**Calculated density and mean nearest-neighbour distance for a set of crystals of space group P2/m**

Below are 17 crystals of space group P2/m with their density and mean nearest-neighbour distance. The values were calculated with PET-MAD-S 1.6, using UPET. The mean atomic mass column comes from the formula, not from the calculations.

| crystal | mean atomic mass (u) | density (g/cm³) | mean nearest-neighbour distance (Å) |
|---|---|---|---|
| W18O49 | 61.1 | 7.7 | 1.8838 |
| Cu2PdPtO4 | 61.6 | 9.1 | 1.9016 |
| SiSn3O8 | 42.7 | 6.5 | 1.9372 |
| GeSn3O8 | 46.4 | 6.8 | 1.9850 |
| SrZn2N2 | 49.3 | 5.5 | 2.0798 |
| Ga5InN6 | 45.6 | 7.6 | 2.1083 |
| La4H3N3 | 60.1 | 5.8 | 2.4493 |
| Al2RhRu | 64.5 | 8.1 | 2.5587 |
| MgInS2I | 66.0 | 4.1 | 2.5866 |
| MgInSe2I | 84.8 | 4.9 | 2.6955 |
| TaW5 | 183.4 | 18.8 | 2.7414 |
| TaW7 | 183.5 | 18.9 | 2.7434 |
| AlAg | 67.4 | 6.8 | 2.7659 |
| TaW | 182.4 | 17.9 | 2.7659 |
| TaNbW2 | 160.4 | 15.8 | 2.7818 |
| MgInTe2I | 104.2 | 5.2 | 2.8774 |
| Sn4Te2SeS | 105.1 | 6.0 | 3.0275 |

There is a tendency for the mean atomic mass to be higher in crystals whose mean nearest-neighbour distance is larger. Compare Ga5InN6 with W18O49: mean nearest-neighbour distance 2.1083 Å against 1.8838 Å, mean atomic mass 45.6 u against 61.1 u. The mean nearest-neighbour distance of Ga5InN6 is larger, and still its mean atomic mass is lower. MgInTe2I and TaW5 do not fit the tendency either. With 2.8774 Å, the mean nearest-neighbour distance of MgInTe2I is larger than the 2.7414 Å of TaW5, but the mean atomic mass of MgInTe2I is lower, at 104.2 u against 183.4 u. Of the crystals in the table, Sn4Te2SeS has the largest mean nearest-neighbour distance, 3.0275 Å, and W18O49 the smallest mean nearest-neighbour distance, 1.8838 Å. The mean nearest-neighbour distance increases step by step along MgInS2I 2.5866 Å, MgInSe2I 2.6955 Å, MgInTe2I 2.8774 Å, where only one element moves down a group.